# Point defects in crystals that contain carbon: density of states near the Fermi level and defect formation energy

This report covers 11 point defects in crystals that contain carbon. Their density of states near the Fermi level and defect formation energy were obtained from PBEsol calculations carried out with Quantum ESPRESSO.

| crystal | crystal structure | defect | DOS within 0.4 eV of the Fermi level (states/eV per atom) | defect formation energy (eV) |
|---|---|---|---|---|
| Nb2CN | P-3m1 | Nb vacancy, cell of 35 atoms | 0.36 | 4.11 |
| Ti2CN | R-3m | Ti vacancy (next to 6 N), cell of 31 atoms | 0.22 | 4.55 |
| Zr2CN | P4/mmm | C vacancy, cell of 31 atoms | 0.26 | 1.20 |
| CrMoC2 | P6_3/mmc | Cr vacancy, cell of 31 atoms | 0.46 | 6.05 |
| Sc2CO | R-3m | C vacancy, cell of 27 atoms | 0.18 | 0.84 |
| Nb2VCN2 | I4/mmm | Nb-on-V antisite, cell of 30 atoms | 0.51 | -0.25 |
| Nb4CN3 | Fmm2 | N vacancy (site 2 of 2), cell of 23 atoms | 0.34 | 4.33 |
| Ta3Nb2C5 | C2/m | Ta-on-Nb antisite, cell of 30 atoms | 0.33 | -0.08 |
| Si3GeSnC3 | P3m1 | C vacancy (site 1 of 3), −1.5% biaxial strain in the (0001) plane, cell of 31 atoms | 0.14 | -1.43 |
| Zr2Hf2C3N | R-3m | C vacancy (next to 6 Zr), cell of 31 atoms | 0.22 | 1.51 |
| Nb5C2N3 | P-6m2 | N-on-C antisite, cell of 40 atoms | 0.40 | -2.43 |

Knowing the density of states near the Fermi level of a crystal in this table tells you little about its defect formation energy. For the 5 crystals that contain niobium, the density of states near the Fermi level averages 0.39 states/eV per atom, compared with 0.25 states/eV per atom for all the others.